We calculated the mean nearest-neighbour distance, minimum direct gap, elastic constant C11 and formation energy of 11 crystals of space group R3m with PBEsol in CP2K. The results are collected in the table below.

\begin{tabular}{lrrrr}
\hline
crystal & mean nearest-neighbour distance (Å) & minimum direct gap (eV) & C11 (GPa) & formation energy (eV/atom) \\
\hline
GePbTeS & 2.88 & 0.4 & 86.51 & -0.326 \\
SrSnPCl & 2.84 & 1.2 & 64.40 & -1.227 \\
Ge4SnTe2S3 & 2.74 & 0.3 & 104.31 & -0.267 \\
ScGaAsP & 2.45 & 1.1 & 92.31 & -0.577 \\
Al2AsP & 2.41 & 2.0 & 140.03 & -0.499 \\
Si11Ge3 & 2.37 & 0.9 & 172.96 & 0.015 \\
KNbO3 & 2.08 & 3.1 & 229.18 & -2.593 \\
Al2CS & 2.04 & 1.7 & 222.56 & -0.450 \\
AlPN2 & 1.83 & 1.5 & 137.41 & -0.371 \\
AlBAsN & 1.80 & 0.6 & 325.81 & -0.598 \\
B2PN & 1.69 & 1.4 & 445.92 & -0.387 \\
\hline
\end{tabular}

The elastic constant C11 is highest for B2PN, at 445.92 GPa, and lowest for SrSnPCl, at 64.40 GPa. The elastic constant C11 and the mean nearest-neighbour distance tend to move in opposite directions: a higher elastic constant C11 usually goes with a smaller mean nearest-neighbour distance.

Compare Si11Ge3 and AlPN2. Si11Ge3 has the higher elastic constant C11, 172.96 GPa against 137.41 GPa. Its mean nearest-neighbour distance, however, is larger: 2.37 Å against 1.83 Å. The elastic constant C11 of Al2AsP is 140.03 GPa and that of AlPN2 is 137.41 GPa, almost the same. Their mean nearest-neighbour distances, 2.41 Å and 1.83 Å, differ clearly.